## Calculated values of band gaps across crystals of space group P2/m

What follows is a table of band gaps for 6 crystals of space group P2/m, computed with Quantum ESPRESSO at the PBEsol level. The geometries come from an earlier relaxation with r2SCAN and were kept as they were for the present calculations. The mean atomic mass in the table is not a result of the calculations but follows directly from the chemical formula.

| crystal | mean atomic mass (u) | band gap (eV) |
|---|---|---|
| HfMo3N4 | 65 | 0.000 |
| NbMo3N4 | 55 | 0.000 |
| InCdS2Cl | 65 | 0.552 |
| GaCdS2Cl | 56 | 0.628 |
| ScCdS2Cl | 51 | 1.031 |
| AlCdS2Cl | 48 | 1.166 |

A larger band gap mostly goes together with a lower mean atomic mass in this set, with some exceptions. Set against NbMo3N4, InCdS2Cl breaks the pattern: with 0.552 eV its band gap is larger than the 0.000 eV of NbMo3N4, but with 65 u its mean atomic mass is higher than the 55 u of NbMo3N4. The band gap decreases throughout the series AlCdS2Cl 1.166 eV, GaCdS2Cl 0.628 eV, InCdS2Cl 0.552 eV, in which only one element changes, going down its group.